### Calculated Poisson's ratio, longitudinal speed of sound and Young's modulus of crystals of space group R-3m

Listed below are 6 crystals of space group R-3m with their Poisson's ratio, longitudinal speed of sound and Young's modulus. All values were calculated with PBEsol, using VASP.

```json
[
  {"crystal": "HgCN2", "Poisson's ratio": 0.44, "longitudinal speed of sound (km/s)": 3.821, "Young's modulus (GPa)": 33.6},
  {"crystal": "MgPd", "Poisson's ratio": 0.36, "longitudinal speed of sound (km/s)": 4.571, "Young's modulus (GPa)": 83.0},
  {"crystal": "Mg6SbAs3", "Poisson's ratio": 0.25, "longitudinal speed of sound (km/s)": 5.126, "Young's modulus (GPa)": 72.9},
  {"crystal": "Zn3CdO4", "Poisson's ratio": 0.35, "longitudinal speed of sound (km/s)": 5.893, "Young's modulus (GPa)": 162.1},
  {"crystal": "Ta2Al3Cu", "Poisson's ratio": 0.20, "longitudinal speed of sound (km/s)": 6.004, "Young's modulus (GPa)": 307.7},
  {"crystal": "Sc2Al2InN5", "Poisson's ratio": 0.23, "longitudinal speed of sound (km/s)": 8.898, "Young's modulus (GPa)": 364.1}
]
```

The Poisson's ratio ranges from 0.20 for Ta2Al3Cu to 0.44 for HgCN2. Broadly, as the longitudinal speed of sound rises here, the Poisson's ratio falls. One exception: Zn3CdO4 has a higher longitudinal speed of sound than Mg6SbAs3, 5.893 km/s against 5.126 km/s, but a higher Poisson's ratio, 0.35 against 0.25. For Zn3CdO4 and Ta2Al3Cu the longitudinal speed of sound is nearly equal, 5.893 km/s against 6.004 km/s, whilst the Poisson's ratio is 0.35 against 0.20.